Calculated change in volume per atom and substitution energy of point defects in crystals that contain niobium

The change in volume per atom and substitution energy of 7 point defects in crystals that contain niobium are given in the table below. None of these values is measured: each was calculated with PET-MAD-S 1.6 in UPET 0.3.1.

| crystal | crystal structure | defect | change in volume (%) | substitution energy (eV) |
|---|---|---|---|---|
| NbRu3 | Cu3Au type | Hf-doped, cell of 32 atoms | 0.495 | -0.334 |
| TaNbO5 | P2/m | V-doped, cell of 28 atoms | -1.734 | 2.720 |
| HfNbO4 | P-4m2 | Si-doped, cell of 24 atoms | -2.357 | 2.729 |
| Ta2Nb2AsP3 | C2 | W-doped, cell of 32 atoms | -0.512 | 1.336 |
| NbN | NiAs type | Ta-doped, cell of 36 atoms | -0.095 | 0.087 |
| NbMoN2 | P3m1 | Ta-doped, cell of 32 atoms | 0.057 | 0.106 |
| NbAl10W | P312 | Zr-doped, cell of 48 atoms | 1.109 | 0.133 |

Broadly speaking, the substitution energy falls as the change in volume per atom rises, though there are some exceptions. One exception concerns Zr-doped NbAl10W and Ta-doped NbN. The change in volume per atom is larger for Zr-doped NbAl10W (1.109 %) than for Ta-doped NbN (-0.095 %), while the substitution energy of Zr-doped NbAl10W, at 0.133 eV, is higher than that of Ta-doped NbN, at 0.087 eV. Of the crystals in the table, Zr-doped NbAl10W has the largest change in volume per atom (1.109 %) and Si-doped HfNbO4 has the smallest change in volume per atom (-2.357 %).

In these results the defects are neutral, and the energies correspond to atoms being exchanged with the pure elements.